The maximum shift of a host atom and density of states near the Fermi level of point defects in crystals that contain silicon

For 7 point defects in crystals that contain silicon, the table gives the maximum shift of a host atom and density of states near the Fermi level as calculated with LDA in Quantum ESPRESSO.

| crystal | crystal structure | defect | max. shift of a host atom (Å) | DOS within 0.4 eV of the Fermi level (states/eV per atom) |
|---|---|---|---|---|
| NiSi2 | fluorite | Si-on-Ni antisite, cell of 24 atoms | 0.077 | 0.3 |
| Ti3V2Si3 | P6_3/mcm | V vacancy, cell of 31 atoms | 0.053 | 0.7 |
| MoSiGe | I4mm | Mo-on-Ge antisite, cell of 27 atoms | 0.042 | 0.3 |
| LaTi3Si4 | Pm | Si vacancy (site 2 of 4), cell of 31 atoms | 0.621 | 0.7 |
| Si4Ge2SnC3 | R3m | Ge-on-Si antisite (site 2 of 4), cell of 30 atoms | 0.055 | 0.1 |
| Co3NiSi8 | Pm-3m | Si-on-Co antisite, cell of 24 atoms | 0.130 | 0.2 |
| La3Si3Sb | P-6m2 | C interstitial, cell of 29 atoms | 0.622 | 0.5 |

Across these crystals, the maximum shift of a host atom gives no clear indication of the density of states near the Fermi level.